Calculated surface energy and mean nearest-neighbour distance for films with (101) faces

Here are 17 films with (101) faces with their surface energy and mean nearest-neighbour distance. The values were calculated with PET-OMat-S, using UPET.

| crystal | crystal structure | film | surface energy (J/m²) | mean nearest-neighbour distance (Å) |
|---|---|---|---|---|
| LaCo2As2(101) | I4/mmm | 11.4 Å | 0.9 | 2.434 |
| MoGe2(101) | I4/mmm | 6.2 Å | 1.5 | 2.647 |
| Th3Ge2(101) | P4/mbm | 5.5 Å | 1.3 | 2.885 |
| PtSi4(101) | P4/nbm | 5.4 Å | 0.9 | 2.416 |
| YCo2B2(101) | I4/mmm | 10.0 Å | 2.4 | 2.126 |
| BaFe2As2(101) | I4/mmm | 11.4 Å | 0.8 | 2.533 |
| LaRu2P2(101) | I4/mmm | 7.5 Å | 1.5 | 2.483 |
| FeNi(101) | P4/mmm | 10.1 Å | 2.1 | 2.483 |
| Co2Pt3Rh(101) | P4/mmm | 10.6 Å | 2.1 | 2.556 |
| Ta2Si(101) | I4/mcm | 9.7 Å | 2.5 | 2.583 |
| LaCo2P2(101) | I4/mmm | 10.6 Å | 1.2 | 2.339 |
| NiSi(101) | P4/mmm | 10.1 Å | 0.7 | 2.406 |
| In(101) | I4/mmm | 13.8 Å | 0.3 | 3.330 |
| VMo4Si2Ge(101) | I4/mcm | 6.5 Å | 2.1 | 2.540 |
| La2InNi2(101) | P4/mbm | 6.9 Å | 1.0 | 2.644 |
| FeSn2(101) | I4/mcm | 10.2 Å | 0.7 | 2.633 |
| NdCo2Ge2(101) | I4/mmm | 7.3 Å | 1.5 | 2.411 |

If you sort the crystals by surface energy, the mean nearest-neighbour distance jumps around without any clear trend. The mean nearest-neighbour distance is largest for In(101) (3.330 Å) and smallest for YCo2B2(101) (2.126 Å).